### Table of mean nearest-neighbour distance and surface energy: films with (110) faces that contain cobalt

For 13 films with (110) faces that contain cobalt, the mean nearest-neighbour distance and surface energy were calculated with MACE-MPA-0, using MACE 0.3.16. The values are collected below.

```
crystal        crystal structure    film  mean nearest-neighbour distance (Å)  surface energy (J/m²)
TiCo2Sn(110)             Heusler   4.2 Å                                2.399                    1.4
TiMnCo2(110)             Heusler   4.1 Å                                2.370                    1.9
TiCoCu2(110)                Pmmm   6.5 Å                                2.444                    1.4
AlFeCo2(110)              P4/mmm   8.1 Å                                2.425                    2.2
CoNiPtRu(110)               P4mm   3.7 Å                                2.456                    2.2
MnGaCo2(110)             Heusler   6.0 Å                                2.447                    2.0
CdCoNiGe(110)               P4mm   8.0 Å                                2.480                    1.0
CoNi2Cu(110)                Pmm2   8.0 Å                                2.433                    1.9
Ta2CoMo(110)             Heusler   8.9 Å                                2.647                    2.5
FeCo(110)              CsCl type   6.0 Å                                2.431                    2.4
MnCoB4(110)                 Pmm2   7.1 Å                                1.798                    1.7
Al2CoIr(110)             Heusler  16.5 Å                                2.522                    1.9
MnCoSb(110)         half-Heusler   6.2 Å                                2.488                    1.1
```

The mean nearest-neighbour distance is largest for Ta2CoMo(110) (2.647 Å) and smallest for MnCoB4(110) (1.798 Å). The mean nearest-neighbour distances do not follow the surface energies in any clear way in these data.